Minimum direct gaps of crystals of three elements

The table lists the minimum direct gaps of 11 crystals of three elements, calculated with HSE06+D3(BJ) in the unnamed plane-wave code. Relaxed structures from PBEsol served as input for the calculations reported here. The mean atomic mass is not a calculated result but follows directly from the chemical formula.

```
crystal,structure,minimum direct gap (eV),mean atomic mass (u)
SnSiO4,F-43m,4.9,35.1
V2ZnO6,C2,4.2,29.3
ScNbO4,P-4m2,3.6,33.6
K2TeCl6,Fm-3m,3.5,46.5
TiSnO4,Cmmm,3.4,38.4
Zn6SeS5,P-4m2,3.2,52.6
Lu2SeO2,P-3m1,3.2,92.2
ZnSiO3,Cm,2.9,28.3
GeSnO4,Cmmm,2.8,42.6
GeSn2N4,Pm,1.8,52.3
Sc5AlN6,C2/m,1.5,28.0
```

In this table, the mean atomic mass does not follow the minimum direct gap in any clear way. The largest minimum direct gap in the table is found for SnSiO4 (4.9 eV), the smallest for Sc5AlN6 (1.5 eV).